# Calculated maximum atomic spin moment and maximum gap near the Fermi level of point defects in crystals that contain silicon

The table lists maximum atomic spin moment and maximum gap near the Fermi level for 11 point defects in crystals that contain silicon, calculated with TPSS in VASP. The geometries come from an earlier relaxation with PBEsol.

\begin{tabular}{lrrrr}
\hline
crystal & crystal structure & defect & max. spin moment of an atom (μB) & max. gap near the Fermi level (eV) \\
\hline
SiO2 & P2\_1 & Si vacancy (site 1 of 2), cell of 35 atoms & 0.77 & 3.8 \\
ZrHfSi2O8 & I-4m2 & Si vacancy (site 1 of 2), cell of 35 atoms & 0.72 & 3.7 \\
SiGeSnN4 & Cc & Nb-doped, cell of 28 atoms & 0.53 & 1.6 \\
SiGeSn2O8 & Cmm2 & Sn vacancy (site 1 of 2), cell of 23 atoms & 0.48 & 1.5 \\
Si3N4 & I-43d & Si vacancy, cell of 27 atoms & 0.46 & 3.2 \\
Si3GeO8 & P-4 & Ga-doped, cell of 24 atoms & 0.38 & 4.4 \\
SiC3 & R3m & C vacancy (next to 4 C), −0.75\% biaxial strain in the (0001) plane, cell of 27 atoms & 0.31 & 0.4 \\
Si3Ge3N8 & C2 & N vacancy (site 4 of 4), cell of 27 atoms & 0.18 & 1.0 \\
HfSiO4 & F-43m & Al-doped, cell of 24 atoms & 0.12 & 5.0 \\
TiSiC2 & P3m1 & V-doped, cell of 36 atoms & 0.12 & 0.7 \\
Si2GeN4 & P2\_1/m & S-doped, cell of 28 atoms & 0.09 & 1.8 \\
\hline
\end{tabular}

The maximum gap near the Fermi level is largest for Al-doped HfSiO4, at 5.0 eV, and smallest for the C vacancy in SiC3, at 0.4 eV. In this table, maximum atomic spin moment and maximum gap near the Fermi level show no clear relation. Averaged over the 5 crystals that contain oxygen, the maximum gap near the Fermi level is 3.7 eV. Over the remaining crystals it is 1.4 eV.